## Table: Fermi velocity and volume per atom of crystals of three elements

Entries: 13 crystals of three elements. Columns: Fermi velocity and volume per atom, as calculated with LDA in GPAW.

```
crystal            mean Fermi velocity (×10⁵ m/s)  volume per atom (Å³)
Li2PtSb (F-43m)                               8.5                  15.0
Li2GaRh (F-43m)                               7.9                  12.6
LuInPd2 (Heusler)                             7.4                  17.5
HfGeN2 (P4/mmm)                               7.3                  11.3
AlNiCu (Imm2)                                 6.4                  11.4
SiSnAs2 (P3m1)                                5.7                  24.8
YCdAg2 (Heusler)                              5.3                  19.4
NbAg2Rh (P4/mmm)                              3.5                  15.6
Li2TiAl (Heusler)                             3.5                  14.0
CoNiRu2 (P-6m2)                               3.3                  11.6
MnRu2Sn (Heusler)                             2.8                  14.1
CeBC (I4mm)                                   2.3                  15.0
Fe2CoNi (P4/mmm)                              2.2                  10.1
```

The volume per atom spans 10.1 Å³ (Fe2CoNi) to 24.8 Å³ (SiSnAs2). No clear link between the volume per atom and the Fermi velocity is visible here.